This table gives lattice parameter b, formation energy, volume per atom and lattice parameter c for 12 crystals of space group Cm that contain arsenic, all values calculated with LDA in the unnamed code.

```
crystal       b (Å)  formation energy (eV/atom)  volume per atom (Å³)  c (Å)
AlGa2InBi3As  4.360                        0.00                 29.81  7.603
AlGa2InSb3As  4.270                       -0.15                 27.69  7.410
Al3Ga3Sb5As   4.256                       -0.15                 27.11  7.349
AlGa3B2Sb5As  4.012                        0.14                 23.22  7.030
GaAlAs2       3.962                       -0.39                 22.14  6.521
AlGa2InAsP3   3.928                       -0.37                 21.45  6.827
Al5GaAs3P2N   3.804                       -0.49                 19.20  8.982
Al4Ga2As3P2N  3.798                       -0.46                 19.14  8.955
Ga6As3P2N     3.775                       -0.28                 19.06  8.980
Al6As3P2N     3.781                       -0.56                 19.02  8.959
AlGa5As3P2N   3.749                       -0.36                 18.89  8.953
Nb4AsP3       3.317                       -1.03                 15.69  6.696
```

In most cases the lattice parameter b is larger where the volume per atom is larger. Although the volume per atom of Ga6As3P2N is larger than that of Al6As3P2N (19.06 Å³ against 19.02 Å³), its lattice parameter b is smaller (3.775 Å against 3.781 Å).